The table below lists the lattice parameter c and band gap of 10 crystals of space group I2_12_12_1 that contain oxygen. I calculated all values with PBEsol in VASP 6.6.1.

| crystal | c (Å) | band gap (eV) |
|---|---|---|
| PNO | 7.0390 | 5.1 |
| MgZnSiO4 | 7.1323 | 3.4 |
| AsNO | 7.2619 | 2.1 |
| SbNO | 7.5263 | 1.0 |
| InCuSiO4 | 7.6922 | 0.0 |
| LaTiNO2 | 7.7242 | 1.3 |
| LaHfNO2 | 8.0276 | 2.4 |
| LaZrNO2 | 8.1188 | 2.2 |
| CdCO | 8.6411 | 0.0 |
| Hf3SnO8 | 11.2121 | 3.8 |

The largest lattice parameter c in the table belongs to Hf3SnO8, at 11.2121 Å, and the smallest to PNO, at 7.0390 Å. Here the band gap and the lattice parameter c appear to go their own ways. Averaging the lattice parameter c gives 7.6163 Å for the 6 crystals that contain nitrogen and 8.6694 Å for all the others. I should mention that PBEsol usually gives band gaps smaller than those found by measurement. Calculations like these cannot tell us whether all of these crystals can actually be made, and some of them exist only on paper.